### Values of mean nearest-neighbour distance, minimum direct gap and ionisation energy across films that contain magnesium

For this entry we calculated the mean nearest-neighbour distance, minimum direct gap and ionisation energy of 11 films that contain magnesium, using PBEsol as implemented in the unnamed code.

```
crystal            crystal structure                     film  mean nearest-neighbour distance (Å)  minimum direct gap (eV)  ionisation energy (eV)
Mg2PbSe3(001)                      –   9 Å, Mg at the surface                                 2.84                     0.70                    5.04
MgZn3O4(100)                       –  11 Å, Mg at the surface                                 1.90                     1.36                    5.25
Li2MgZrO4(100)                 I-4m2                   10.5 Å                                 2.06                     3.11                    5.28
Mg2Zn2CdTe5(010)                Imm2                    8.9 Å                                 2.67                     1.91                    5.46
MgZnTe2(110)                       –  11 Å, Te at the surface                                 2.64                     2.09                    5.49
Mg5Zn5Te6Se4(110)                  –  11 Å, Se at the surface                                 2.54                     1.71                    5.54
Mg2Zn2HgSe5(100)               I-4m2                    8.3 Å                                 2.46                     1.39                    5.55
Mg2CdHgTe4(11-20)               P3m1                    4.6 Å                                 2.73                     2.26                    5.58
MgCdTe2(11-20)                  P3m1                   11.4 Å                                 2.76                     1.92                    5.60
MgZnCd2S4(11-20)                P3m1                    8.0 Å                                 2.38                     2.23                    6.15
MgBi2O6(100)                P4_2/mnm                    4.9 Å                                 2.03                     0.84                    7.78
```

The minimum direct gap ranges from 0.70 eV for Mg2PbSe3(001) up to 3.11 eV for Li2MgZrO4(100). Knowing the ionisation energy of a crystal here does not tell you much about its minimum direct gap.